The table below lists 12 magnesium vacancies together with their defect formation energy, outward shift of the neighbours and maximum shift of a host atom, all of which were calculated with MACE-MPA-0 in MACE.

| crystal | crystal structure | defect | defect formation energy (eV) | mean outward shift of neighbours (Å) | max. shift of a host atom (Å) |
|---|---|---|---|---|---|
| LiMgBi | half-Heusler | Mg vacancy, cell of 23 atoms | 1.00 | -0.12 | 0.12 |
| MgCuP | Pnma | Mg vacancy, cell of 23 atoms | 1.32 | 0.00 | 0.11 |
| MgSi2B2 | Pnnm | Mg vacancy, cell of 29 atoms | 1.80 | 0.01 | 0.11 |
| MgScB4 | Pmmm | Mg vacancy, cell of 23 atoms | 2.33 | 0.02 | 0.06 |
| Mg6SbAs3 | Cm | Mg vacancy (site 6 of 6), cell of 29 atoms | 1.50 | 0.07 | 0.73 |
| Mg3ZnS4 | Cmmm | Mg vacancy (site 2 of 2), cell of 31 atoms | 4.62 | 0.08 | 0.26 |
| Mg5ZnO6 | C2/m | Mg vacancy (site 1 of 3), cell of 23 atoms | 7.14 | 0.11 | 0.13 |
| MgGa2O4 | R3m | Mg vacancy (4-fold site), cell of 27 atoms | 8.59 | 0.12 | 0.14 |
| NaMgAs | P4/nmm | Mg vacancy, cell of 47 atoms | 1.76 | 0.14 | 0.23 |
| Mg2Ti3O8 | P6_3mc | Mg vacancy (4-fold site), cell of 25 atoms | 7.59 | 0.16 | 0.18 |
| MgZnO2 | R3m | Mg vacancy (site 2 of 2), cell of 31 atoms | 6.91 | 0.18 | 0.28 |
| Mg2AsI | R3m | Mg vacancy (4-fold site), cell of 27 atoms | 0.73 | 0.30 | 0.30 |

The two ends of the table in outward shift of the neighbours are the Mg vacancy in Mg2AsI, with 0.30 Å, and the Mg vacancy in LiMgBi, with -0.12 Å, the former having the largest outward shift of the neighbours and the latter the smallest outward shift of the neighbours. Crystals with a larger maximum shift of a host atom tend to have a larger outward shift of the neighbours as well, although this is a tendency rather than a strict rule. The Mg vacancy in Mg6SbAs3 and the Mg vacancy in Mg2Ti3O8 run against this tendency. The Mg vacancy in Mg6SbAs3 has the larger maximum shift of a host atom (0.73 Å against 0.18 Å), while its outward shift of the neighbours of 0.07 Å is smaller than the 0.16 Å of the Mg vacancy in Mg2Ti3O8. A further exception is the Mg vacancy in LiMgBi: its maximum shift of a host atom of 0.12 Å is larger than the 0.06 Å of the Mg vacancy in MgScB4, yet its outward shift of the neighbours, -0.12 Å, is smaller than that of the Mg vacancy in MgScB4, 0.02 Å. Averaged over the 3 crystals that contain arsenic, the outward shift of the neighbours comes to 0.17 Å. The remaining crystals give a mean of 0.06 Å.

The defects considered here are neutral, and their energies refer to atoms exchanged with the pure elements.